The data set covers 21 point defects in crystals that contain indium. For each of them the distance to the site's neighbours and change in volume per atom were calculated in VASP with PBE, and the results are listed in the table.

```
crystal,crystal structure,defect,mean distance to neighbours (Å),change in volume (%)
AlInSbP,R3m,"S-doped, cell of 28 atoms",2.588,-2.143
Ga2In2SbAs3,Pm,"Zn-doped, cell of 32 atoms",2.546,-1.847
GaIn2Sb2As,P3m1,"Al-doped, cell of 24 atoms",2.611,-1.834
AlGaIn2Sb4,R3m,"Si-doped, cell of 32 atoms",2.681,-0.914
AlGa3In2P6,Cm,25% Cd,2.533,-0.398
InAg3,P-6m2,3.7% Au,3.019,-0.296
In6Sb5As,P-4m2,"Cd-doped, cell of 24 atoms",2.844,-0.222
Al2Ga2InSb5,R3m,"Sn-doped, cell of 40 atoms",2.670,-0.130
Ga3InAs4,R3m,"Si-doped, cell of 32 atoms",2.466,0.418
GaInN2,P-4m2,"Ge-doped, −2% biaxial strain in the (001) plane, cell of 32 atoms",1.916,0.496
Sc3InN4,P4/mmm,"C-doped, cell of 32 atoms",2.292,0.702
GaIn4Sb3As2,R3m,"Sn-doped, cell of 30 atoms",2.809,0.732
Ga3InN4,P3m1,6.25% O,2.130,1.143
AlGaInP3,Imm2,"Se-doped, cell of 30 atoms",2.643,1.511
In3AsPN,P3m1,16.7% Sn,2.624,1.842
Al4InSb5,Imm2,25% Ge,2.774,2.215
AlInB2P4,R3m,"Zn-doped, cell of 32 atoms",2.331,2.488
Sc3AlInN5,I4mm,20% C,2.336,2.526
GaIn3N4,Pm,16.7% Pb,2.272,2.936
AlIn2P3,P3m1,"Te-doped, cell of 24 atoms",2.856,3.673
Al4GaInN6,Cm,5.56% S,2.326,4.050
```

Among the crystals listed, the largest distance to the site's neighbours belongs to InAg3 with 3.7% Au (3.019 Å) and the smallest distance to the site's neighbours to Ge-doped GaInN2 (1.916 Å). No clear trend connects the distance to the site's neighbours with the change in volume per atom here. C-doped Sc3InN4 and Al4GaInN6 with 5.56% S have nearly the same distance to the site's neighbours, 2.292 Å and 2.326 Å, but clearly different changes in volume per atom, 0.702 % and 4.050 %.